The table gives lattice parameter a and lattice parameter b for 16 crystals of space group Pmmn that contain nitrogen, calculated with PBEsol in VASP.

```
crystal   a (Å)   b (Å)
HfMoN2   2.9758  5.5150
HfNbN2   3.0302  5.4438
GaInN2   3.4752  4.8256
YAlN2    3.1111  4.7010
ScInN2   3.2458  4.5726
Hf2CN    3.2216  4.5409
Sc3InN4  3.7183  4.5262
ScGaN2   3.0817  4.4384
Nb2CN    3.1261  4.3969
Ti2NbN3  3.0053  4.2732
Ti2CN    3.0036  4.2448
Al2RuN3  2.8683  4.1504
GaAlN2   2.9266  4.1305
Al2GaN3  2.9036  4.1017
TiAl2N3  2.8870  4.0963
CrAl2N3  2.8628  4.0600
```

The lattice parameter b is largest for HfMoN2 and smallest for CrAl2N3. Where the lattice parameter b is larger, the lattice parameter a is mostly larger too. An exception is HfMoN2. Its lattice parameter b, 5.5150 Å, is larger than that of Sc3InN4, 4.5262 Å, but its lattice parameter a, 2.9758 Å, is smaller than the 3.7183 Å of Sc3InN4.